With PBEsol in the unnamed plane-wave code, the lattice parameter a, maximum atomic spin moment and density were calculated for 6 crystals of space group P-4m2 that contain copper. The table collects the results. The column for mean atomic mass comes straight from the formula of each crystal, not from the calculations.

```
crystal,mean atomic mass (u),a (Å),max. spin moment of an atom (μB),density (g/cm³)
ZnCuO2,40,3.137,0.46,5.831
RbAlCuN2,41,3.641,0.26,4.100
Co3Ni3Cu2,60,3.491,1.69,9.372
Cd2Co3Cu3N2,62,3.832,0.88,9.099
MnTlCuN2,70,3.502,2.21,7.512
Co2CuAg3Sn2,93,4.317,1.00,10.088
```

At the top end of the lattice parameter a range stands Co2CuAg3Sn2 with 4.317 Å. The bottom end is ZnCuO2 with 3.137 Å. Crystals with a larger lattice parameter a mostly have a higher mean atomic mass as well, though the rule does not hold for every pair. Against this tendency, RbAlCuN2 has a larger lattice parameter a than Co3Ni3Cu2 (3.641 Å against 3.491 Å) but a lower mean atomic mass (41 u against 60 u). The 3 crystals that contain cobalt have a mean lattice parameter a of 3.880 Å. For the others, the mean is 3.427 Å. These results say nothing about whether each crystal can be made. A number of them exist only on paper.